The table lists band gap and effective electron mass for 12 sheets that contain iodine. All values were calculated with PBE+D3(BJ) in VASP 6.6.1.

| crystal | form | band gap (eV) | electron mass (mₑ) |
|---|---|---|---|
| MgPb3I8 | 2 layers | 2.522 | 0.28 |
| SnIBr | single layer | 2.250 | 0.30 |
| CuI | 2 layers | 1.863 | 0.30 |
| PbIBr | single layer | 2.759 | 0.31 |
| SbAsI6 | single layer | 2.048 | 0.36 |
| BiSbI6 | single layer | 2.299 | 0.37 |
| SI2O6 | single layer | 2.126 | 0.39 |
| Ga2Te2ICl | single layer | 1.680 | 0.43 |
| BiTeI | 3 layers | 0.856 | 0.43 |
| SrIBr | single layer | 4.427 | 0.67 |
| LiIO4 | 3 layers | 1.969 | 0.81 |
| BaIBr | single layer | 4.446 | 0.88 |

The effective electron mass ranges from 0.28 mₑ for MgPb3I8 to 0.88 mₑ for BaIBr. The effective electron mass and the band gap vary independently of each other in this set, as far as can be seen.